**Calculated elastic constant C33, formation energy and elastic constant C11 of crystals that contain arsenic**

Below are elastic constant C33, formation energy and elastic constant C11 for 11 crystals that contain arsenic, as obtained from calculations with PBEsol in the unnamed plane-wave code.

<table>
<tr><th>crystal</th><th>C33 (GPa)</th><th>formation energy (eV/atom)</th><th>C11 (GPa)</th></tr>
<tr><td>Al5AsN4 (I-4)</td><td>244.19</td><td>−1.06</td><td>248.40</td></tr>
<tr><td>Ga2In4As3N3 (P3m1)</td><td>170.40</td><td>0.05</td><td>116.01</td></tr>
<tr><td>CuSiAsS (R3m)</td><td>167.86</td><td>−0.30</td><td>152.78</td></tr>
<tr><td>GaAlAs2 (P4/mmm)</td><td>159.30</td><td>−0.14</td><td>122.32</td></tr>
<tr><td>Ga4BSb2As3 (R3m)</td><td>143.69</td><td>−0.07</td><td>123.98</td></tr>
<tr><td>Ga4SbAsP2 (R3m)</td><td>143.26</td><td>−0.26</td><td>91.67</td></tr>
<tr><td>AlIn3As3N (P3m1)</td><td>133.65</td><td>−0.05</td><td>103.03</td></tr>
<tr><td>Al3Sb2As (P3m1)</td><td>121.37</td><td>−0.19</td><td>101.97</td></tr>
<tr><td>Cu3AsS4 (I-42m)</td><td>111.32</td><td>−0.25</td><td>113.32</td></tr>
<tr><td>Zn2SiGeAs4 (I-4)</td><td>108.38</td><td>−0.15</td><td>110.74</td></tr>
<tr><td>ZnInAsSe (R3m)</td><td>105.71</td><td>−0.38</td><td>97.61</td></tr>
</table>

The formation energy ranges from −1.06 eV/atom for Al5AsN4 to 0.05 eV/atom for Ga2In4As3N3. Within this set, formation energy does not follow elastic constant C33 in any clear way.